# Calculated gap between filled and empty levels and maximum shift of a host atom of carbon interstitials

The following values of the gap between filled and empty levels and maximum shift of a host atom refer to 9 carbon interstitials and were obtained from PBE calculations performed with GPAW.

```
crystal  crystal structure                            defect  gap between filled and empty levels (eV)  max. shift of a host atom (Å)
PbCO4               I4_1md  C interstitial, cell of 25 atoms                                      0.41                           1.88
TiSiC2                 R3m  C interstitial, cell of 29 atoms                                      0.06                           1.17
Si4SnC5                R3m  C interstitial, cell of 31 atoms                                      0.19                           0.74
SiSnC2                P3m1  C interstitial, cell of 37 atoms                                      0.24                           0.72
Ga4C3                 R-3m  C interstitial, cell of 29 atoms                                      0.00                           0.71
GeC            zinc blende  C interstitial, cell of 55 atoms                                      0.00                           0.67
ZrSiC2                 R3m  C interstitial, cell of 29 atoms                                      0.18                           0.54
Si5SnC6                 Cm  C interstitial, cell of 25 atoms                                      0.00                           0.52
BaTe             rock salt  C interstitial, cell of 33 atoms                                      0.89                           0.43
```

Among the crystals listed, the C interstitial in PbCO4 has the largest maximum shift of a host atom, at 1.88 Å, and the C interstitial in BaTe the smallest, at 0.43 Å. For this set of crystals, knowing the maximum shift of a host atom gives little indication of the gap between filled and empty levels.